# Crystals that contain tellurium: Poisson's ratio, longitudinal speed of sound, shear modulus and mean nearest-neighbour distance

Using UPET and PET-OMat-S, the Poisson's ratio, longitudinal speed of sound, shear modulus and mean nearest-neighbour distance were calculated for 9 crystals that contain tellurium, as listed in the table below.

| crystal | Poisson's ratio | longitudinal speed of sound (km/s) | shear modulus (GPa) | mean nearest-neighbour distance (Å) |
|---|---|---|---|---|
| Fe2TeSe (P-6m2) | 0.375 | 3.35 | 17 | 2.57 |
| GeBiSbTe4 (C2/m) | 0.351 | 2.53 | 10 | 2.96 |
| Cd5TeSe4 (I-4m2) | 0.340 | 3.41 | 15 | 2.71 |
| Zn3PbTe2SeS (Cm) | 0.338 | 3.08 | 13 | 2.54 |
| Mg3Hg3Te5Se (P3m1) | 0.334 | 3.06 | 13 | 2.80 |
| Mg2Zn2Te2SeS (Pm) | 0.317 | 4.10 | 19 | 2.53 |
| Ir3Te5Se (Cm) | 0.288 | 3.75 | 42 | 2.62 |
| Li2AlGaTe2Se2 (P1) | 0.287 | 3.57 | 15 | 2.53 |
| Ge6SnPbTe8 (Cm) | 0.258 | 2.97 | 18 | 2.87 |

In general, where the mean nearest-neighbour distance is larger, the longitudinal speed of sound is lower, with some exceptions. Cd5TeSe4 and Zn3PbTe2SeS go against this: Cd5TeSe4 has a mean nearest-neighbour distance of 2.71 Å and Zn3PbTe2SeS one of 2.54 Å, but the longitudinal speed of sound is 3.41 km/s for Cd5TeSe4 and 3.08 km/s for Zn3PbTe2SeS, so that of Cd5TeSe4 is higher. Although the mean nearest-neighbour distance is almost the same for Zn3PbTe2SeS and Mg2Zn2Te2SeS, at 2.54 Å and 2.53 Å, the longitudinal speed of sound differs clearly: 3.08 km/s against 4.10 km/s.